Let's start with the table. It holds the minimum optical phonon frequency, formation energy, density and maximum zone-centre phonon frequency without LO shift of 16 crystals that contain silicon, all computed with PET-OMAD-S in UPET.

| crystal | min. optical phonon at Γ (cm⁻¹) | formation energy (eV/atom) | density (g/cm³) | max. phonon at Γ, no LO shift (cm⁻¹) |
|---|---|---|---|---|
| Si2BP (I-42d) | 196 | -0.192 | 2.703 | 764.9 |
| MgSiN2 (R3m) | 186 | -0.954 | 3.067 | 1028.9 |
| WMoSi4 (Cmmm) | 182 | -0.525 | 8.145 | 419.6 |
| ZrTiV2Si4 (Pm) | 160 | -0.654 | 5.093 | 478.4 |
| MoSiC2 (R3m) | 147 | 0.253 | 5.378 | 779.3 |
| Ta2MoSi6 (C222) | 129 | -0.562 | 8.277 | 410.9 |
| Zr2SiGe (P2_1/m) | 124 | -0.971 | 6.606 | 382.7 |
| ZrNb3Si4 (Pmm2) | 69 | -0.468 | 6.164 | 431.0 |
| Pt10Si2SnPb (Pmmm) | 55 | -0.468 | 17.357 | 367.5 |
| Si4Ge5Sn2C (Cm) | 38 | 0.158 | 4.751 | 696.7 |
| Si7Sn3 (R3m) | 33 | 0.125 | 3.829 | 463.2 |
| SiSn2Pb (P3m1) | 22 | 0.205 | 6.113 | 399.6 |
| TaSi3SnC3 (P3m1) | -33 | 0.355 | 6.360 | 879.0 |
| HfSi2SnC2 (Imm2) | -58 | -0.015 | 7.114 | 851.1 |
| ZrTaSiGe (Pmmm) | -66 | -0.418 | 9.088 | 351.9 |
| SiGeP8C4 (P-43m) | -217 | 1.441 | 0.806 | 1368.9 |

If you sort by density, the maximum zone-centre phonon frequency without LO shift tends to drop as you go along. It is a tendency, not a strict rule. TaSi3SnC3 and Si7Sn3 go against the trend. TaSi3SnC3 has the higher density of the two (6.360 g/cm³ versus 3.829 g/cm³), but its maximum zone-centre phonon frequency without LO shift of 879.0 cm⁻¹ is higher than the 463.2 cm⁻¹ we get for Si7Sn3. Comparing HfSi2SnC2 with ZrTiV2Si4 likewise goes against the trend. With 7.114 g/cm³, HfSi2SnC2 has a higher density than ZrTiV2Si4 at 5.093 g/cm³, but HfSi2SnC2 ends up with a maximum zone-centre phonon frequency without LO shift of 851.1 cm⁻¹, which is higher than the 478.4 cm⁻¹ we get for ZrTiV2Si4. The density is highest for Pt10Si2SnPb (17.357 g/cm³) and lowest for SiGeP8C4 (0.806 g/cm³). One thing to watch for in this table: a negative frequency is how the code reports an imaginary one. If you see it, the structure isn't stable in this form.